Listed here are 11 crystals of the CsCl type together with their shear modulus, Poisson's ratio, volume per atom and bulk modulus, each obtained from a PBE calculation in CP2K.

```
crystal  shear modulus (GPa)  Poisson's ratio  volume per atom (Å³)  bulk modulus (GPa)
TiZn                    43.5            0.324                 15.61                 109
ScCu                    40.5            0.301                 17.33                  88
GaRu                    90.4            0.305                 13.96                 201
CuPd                    44.6            0.369                 13.84                 156
ScGa                    30.9            0.321                 18.98                  76
ScAl                    40.7            0.274                 19.28                  77
PtGe                    10.5            0.464                 16.33                 140
ScCd                    31.6            0.296                 22.28                  67
TiRu                   109.3            0.284                 14.63                 217
ScRu                    54.2            0.333                 16.53                 144
LiAg                    13.8            0.353                 16.07                  43
```

The volume per atom ranges from 13.84 Å³ for CuPd to 22.28 Å³ for ScCd. Crystals with a larger volume per atom mostly have a lower bulk modulus.

ScCu goes against this trend. Its volume per atom is larger than that of LiAg, 17.33 Å³ against 16.07 Å³. Yet its bulk modulus is higher, 88 GPa against 43 GPa. For the 5 crystals in the table that contain scandium, the mean volume per atom comes to 18.88 Å³. The remaining crystals have a mean of 15.07 Å³. With volumes per atom of 16.33 Å³ and 16.07 Å³, PtGe and LiAg are almost alike in this respect, yet their bulk moduli of 140 GPa and 43 GPa are clearly apart.